Calculations with r2SCAN in VASP supplied the effective hole mass, volume per atom and formation energy shown here for 15 crystals that contain gallium. Mean atomic mass is not a calculated result but follows from the chemical formula.

| crystal | structure | hole mass (mₑ) | volume per atom (Å³) | formation energy (eV/atom) | mean atomic mass (u) |
|---|---|---|---|---|---|
| ZnAl3GaCdO8 | R3m | 1.089 | 10.2 | -2.60 | 32.60 |
| Al2GaIn3N6 | Cm | 0.493 | 13.0 | -0.68 | 46.02 |
| Al5GaP4N2 | Cm | 0.632 | 16.6 | -0.73 | 29.71 |
| AlGa3P3N | Pmm2 | 0.265 | 17.5 | -0.54 | 42.88 |
| Ga2AsP | Cm | 0.205 | 21.4 | -0.48 | 61.34 |
| Ga4In2AsP5 | Cm | 0.199 | 22.4 | -0.44 | 61.53 |
| GaAlAs2 | Cm | 0.233 | 22.8 | -0.53 | 61.64 |
| LiGaSe2 | Pna2_1 | 0.600 | 23.4 | -1.07 | 58.65 |
| AlGaIn3P5 | C222_1 | 0.242 | 23.5 | -0.45 | 59.60 |
| Al4GaSb2AsP2 | C2 | 0.263 | 24.3 | -0.43 | 55.80 |
| AlGa5Sb2As4 | P1 | 0.114 | 24.7 | -0.38 | 76.57 |
| Al3Ga2Sb4P | R3m | 0.148 | 27.3 | -0.29 | 73.84 |
| AlGaIn2Sb2As2 | Cm | 0.079 | 28.7 | -0.32 | 89.96 |
| GaCdSbSe | R3m | 0.097 | 28.9 | -0.48 | 95.72 |
| GaInHgTe4 | I-4 | 0.212 | 34.1 | -0.38 | 127.93 |

At 1.089 mₑ, the effective hole mass of ZnAl3GaCdO8 is the largest listed. AlGaIn2Sb2As2 sits at the other end with 0.079 mₑ. Across the table, effective hole mass mostly falls as mean atomic mass increases, so a higher mean atomic mass tends to mean a smaller effective hole mass. For GaInHgTe4 (mean atomic mass 127.93 u, effective hole mass 0.212 mₑ) and AlGa5Sb2As4 (mean atomic mass 76.57 u, effective hole mass 0.114 mₑ), the tendency fails: the higher mean atomic mass belongs to GaInHgTe4, yet its effective hole mass is larger.